## Computed band gaps of selected crystals of space group P6_3/mmc that contain oxygen

Using PBEsol+D3(BJ) as implemented in GPAW, the band gaps of 8 crystals of space group P6_3/mmc that contain oxygen were calculated. The results are shown below. Structural relaxation had been done earlier, with PBEsol. Unlike the other columns, the mean atomic mass comes from the formula alone and not from the calculations.

| crystal | mean atomic mass (u) | band gap (eV) |
|---|---|---|
| GaAgO2 | 52 | 0.7 |
| AlAgO2 | 42 | 1.6 |
| GaInO3 | 47 | 1.4 |
| NaGaO2 | 31 | 1.3 |
| GaCuO2 | 41 | 0.9 |
| LiGaO2 | 27 | 2.8 |
| GaAuO2 | 75 | 0.0 |
| InAuO2 | 86 | 0.0 |

Taken as a whole, the table shows a tendency for the band gap to be smaller in crystals whose mean atomic mass is higher. AlAgO2 goes against this trend. Its mean atomic mass is higher than that of NaGaO2, 42 u against 31 u. Yet its band gap is larger, 1.6 eV against 1.3 eV. Moving one element down its group gives the series GaCuO2 0.9 eV, GaAgO2 0.7 eV, GaAuO2 0.0 eV, and along it the band gap drops with each step.